### Maximum atomic spin moment, distance to the site's neighbours and substitution energy calculated for point defects in crystals that contain cadmium

For 10 point defects in crystals that contain cadmium we have calculated the maximum atomic spin moment, distance to the site's neighbours and substitution energy with PBE, using VASP, and the results are collected in the following table.

| crystal | crystal structure | defect | max. spin moment of an atom (μB) | mean distance to neighbours (Å) | substitution energy (eV) |
|---|---|---|---|---|---|
| ZnCdSn2O6 | R3 | In-doped, cell of 40 atoms | 0.083 | 2.20 | -0.10 |
| Sc2CdS4 | I-4 | Pb-doped, cell of 35 atoms | 0.116 | 2.70 | 4.04 |
| Ga2CdO4 | spinel | Zn-doped, cell of 28 atoms | 0.120 | 2.12 | 2.70 |
| ZnCdO2 | R3m | N-doped, cell of 28 atoms | 0.415 | 2.12 | 4.56 |
| ZrCd2O4 | spinel | N-doped, cell of 28 atoms | 0.418 | 2.10 | 4.99 |
| HfAl2CdO6 | P-3m1 | Ag-doped, cell of 40 atoms | 0.433 | 2.34 | 2.86 |
| Zn5CdO6 | P3m1 | Cu-doped, cell of 36 atoms | 0.572 | 2.00 | 2.49 |
| MgCdSn2O6 | R3 | Cu-doped, cell of 40 atoms | 0.618 | 2.18 | 5.33 |
| ZnCdTe2 | P3m1 | Mn-doped, cell of 36 atoms | 4.220 | 2.75 | 0.60 |
| Mg2ZnCdS4 | I-42m | Mn-doped, +1.2% biaxial strain in the (001) plane, cell of 32 atoms | 4.238 | 2.41 | 0.41 |

Between the maximum atomic spin moment and the distance to the site's neighbours no clear relation can be seen in this table. Of all the crystals in the table, Mn-doped Mg2ZnCdS4 has the largest maximum atomic spin moment, 4.238 μB, and In-doped ZnCdSn2O6 the smallest, 0.083 μB. Averaged over the 7 crystals that contain oxygen, the maximum atomic spin moment comes to 0.380 μB, compared with 2.858 μB for the rest.